**Calculated distance to the site's neighbours, change in volume per atom and gap between filled and empty levels of lead-doped crystals**

We start with a table of 10 lead-doped crystals. Its columns show the distance to the site's neighbours, change in volume per atom and gap between filled and empty levels, each calculated with the unnamed plane-wave code at the r2SCAN+rVV10 level.

```
crystal	crystal structure	defect	mean distance to neighbours (Å)	change in volume (%)	gap between filled and empty levels (eV)
ZnGa2O4	spinel	Pb-doped, cell of 28 atoms	2.2541	5.1	0.000
Cu2ZnSnS4	I-42m	Pb-doped, cell of 32 atoms	2.7492	3.9	0.223
BaCu2O2	I4_1/amd	Pb-doped, cell of 30 atoms	2.4301	3.7	0.000
ScTaO4	P2/c	Pb-doped, cell of 24 atoms	2.2805	3.5	0.000
GeSb2Te4	R3m	Pb-doped, cell of 28 atoms	3.0421	2.3	0.231
ScAlInN3	P-3m1	Pb-doped, cell of 48 atoms	2.3511	1.8	0.000
Hf2SnSe3S3	P3m1	Pb-doped, cell of 36 atoms	2.6757	0.8	0.000
HgSe	P3_221	Pb-doped, cell of 24 atoms	2.9713	0.5	0.829
HgO	P3_221	Pb-doped, cell of 24 atoms	2.4440	0.4	1.183
Ga2SnI6	R3	Pb-doped, cell of 36 atoms	3.2606	0.4	2.230
```

As a rule, crystals with a larger gap between filled and empty levels also have a larger distance to the site's neighbours, though there are exceptions. Compare Pb-doped HgO with Pb-doped Cu2ZnSnS4. Although Pb-doped HgO has the larger gap between filled and empty levels of the two (1.183 eV and 0.223 eV), its distance to the site's neighbours of 2.4440 Å is smaller than the 2.7492 Å of Pb-doped Cu2ZnSnS4.